The defect formation energy, maximum shift of a host atom and density of states near the Fermi level tabulated here were calculated for 8 point defects in crystals that contain aluminium. The calculations used PBE and were run in VASP 6.6.1.

| crystal | crystal structure | defect | defect formation energy (eV) | max. shift of a host atom (Å) | DOS within 0.4 eV of the Fermi level (states/eV per atom) |
|---|---|---|---|---|---|
| TaAl | P4/mmm | Ta interstitial, cell of 33 atoms | 4.5 | 2.16 | 0.523 |
| Al3Ag | P-1 | Ag interstitial, cell of 33 atoms | 2.0 | 1.78 | 0.349 |
| Al5W | P6_322 | W vacancy, cell of 35 atoms | 1.7 | 0.05 | 0.271 |
| NaAlSi | Cmme | Si vacancy, −1% biaxial strain in the (110) plane, cell of 23 atoms | 1.1 | 0.05 | 0.196 |
| MnAl4Cu | I422 | Cu vacancy, cell of 23 atoms | 0.9 | 0.10 | 0.442 |
| Al5Mo | P6_322 | H interstitial, cell of 37 atoms | 0.6 | 0.09 | 0.210 |
| LaY3Al8 | P-4m2 | La-on-Y antisite (next to 12 Al and 4 Y), cell of 24 atoms | 0.2 | 0.04 | 0.536 |
| Al2Cd | I4/mmm | Al-on-Cd antisite, cell of 27 atoms | −0.3 | 0.05 | 0.400 |

The density of states near the Fermi level and the defect formation energy do not appear to be related in any consistent way here. The highest density of states near the Fermi level in the table belongs to the La-on-Y antisite in LaY3Al8 (0.536 states/eV per atom). The lowest density of states near the Fermi level belongs to the Si vacancy in NaAlSi (0.196 states/eV per atom).